**The density and volume per atom of crystals that contain sulfur**

This table gives calculated density and volume per atom for 12 crystals that contain sulfur. The method is PBE, and the program is the unnamed code. No calculation enters the mean atomic mass, which is fixed by the formula of each crystal.

```
crystal             density (g/cm³)  volume per atom (Å³)  mean atomic mass (u)
Be3Pd2S (R-3m)                5.422                  13.9                 45.32
WSiS2N (P4/mmm)               6.665                  14.5                 58.01
WS (P4/nmm)                  11.319                  15.8                107.95
CuS3 (P4/mmm)                 4.175                  15.9                 39.93
Cu4Bi2S (P-3m1)               8.712                  19.2                100.60
Y4S3N2 (C2/m)                 4.148                  21.3                 53.31
SbS4 (Im-3m)                  3.516                  23.6                 50.00
SbS (rock salt)               5.264                  24.3                 76.91
MgBe2SeS2 (P6/mmm)            2.103                  24.4                 30.90
Cd3HgS4 (I-42m)               5.271                  26.2                 83.26
Zn2S (P4/mmm)                 3.060                  29.5                 54.27
ZnCdSe4S2 (P-4m2)             3.808                  30.4                 69.72
```

ZnCdSe4S2 has the largest volume per atom in the table, 30.4 Å³, and Be3Pd2S has the smallest, at 13.9 Å³. Crystals with a larger volume per atom mostly have a lower density.

Compare Cd3HgS4 with Y4S3N2: a larger volume per atom for Cd3HgS4 (26.2 Å³ against 21.3 Å³) comes with a higher density (5.271 g/cm³ against 4.148 g/cm³). Mean atomic mass: 83.26 u for Cd3HgS4, 53.31 u for Y4S3N2. This explains why Cd3HgS4 is denser than Y4S3N2 even with the larger volume per atom, because density is mass per atom divided by volume per atom. ZnCdSe4S2 and MgBe2SeS2 also break the trend. The volume per atom of ZnCdSe4S2 is larger (30.4 Å³ vs. 24.4 Å³), but its density is higher (3.808 g/cm³ vs. 2.103 g/cm³). ZnCdSe4S2 is denser than MgBe2SeS2 although its volume per atom is larger. The reason is atomic mass: the atoms of ZnCdSe4S2 average 69.72 u, against 30.90 u for MgBe2SeS2. Density is mean atomic mass over volume per atom, so the heavier atoms outweigh the extra room. The volume per atom hardly separates WS from CuS3 (15.8 Å³ against 15.9 Å³). Their densities, 11.319 g/cm³ and 4.175 g/cm³, differ clearly.